# Calculated values for crystals that contain sulfur: effective electron mass and minimum direct gap

The table that follows gives calculated values of effective electron mass and minimum direct gap for 16 crystals that contain sulfur. All calculations were run in FLEUR MaX-R8.1 with PW91. Before these calculations, all structures were relaxed with PBEsol.

| crystal | structure | electron mass (mₑ) | minimum direct gap (eV) |
|---|---|---|---|
| ZnBeS2 | P-4m2 | 0.414 | 3.198 |
| SrS | rock salt | 0.412 | 2.892 |
| Li5AgSO2 | P4/mmm | 0.781 | 2.655 |
| Mg3ZnSeS3 | Pmm2 | 0.226 | 2.647 |
| BaNa4S2Cl2 | P4/mmm | 0.377 | 2.528 |
| BaNa4S2Br2 | P4/mmm | 0.341 | 2.309 |
| ZnS | zinc blende | 0.176 | 2.190 |
| Ba3SO2 | I4/mmm | 0.460 | 1.877 |
| MgZnPbS3 | P3m1 | 0.285 | 1.655 |
| NaBiS2 | R-3m | 0.246 | 1.635 |
| MgZnCd2S4 | P3m1 | 0.175 | 1.631 |
| MgZnCdS3 | P3m1 | 0.248 | 1.328 |
| CdS | wurtzite | 0.129 | 1.186 |
| NaIn2AgS4 | C2/m | 0.157 | 1.066 |
| HgPbS2 | P3m1 | 0.196 | 0.895 |
| ZnHgS2 | P3m1 | 0.074 | 0.460 |

A larger effective electron mass generally goes along with a larger minimum direct gap in this table. The tendency is not without exceptions. Thus Ba3SO2 has a larger effective electron mass than Mg3ZnSeS3 (0.460 mₑ against 0.226 mₑ), yet its minimum direct gap is smaller: 1.877 eV compared with 2.647 eV. Of the crystals listed, Li5AgSO2 has the largest effective electron mass, at 0.781 mₑ, and ZnHgS2 the smallest, at 0.074 mₑ.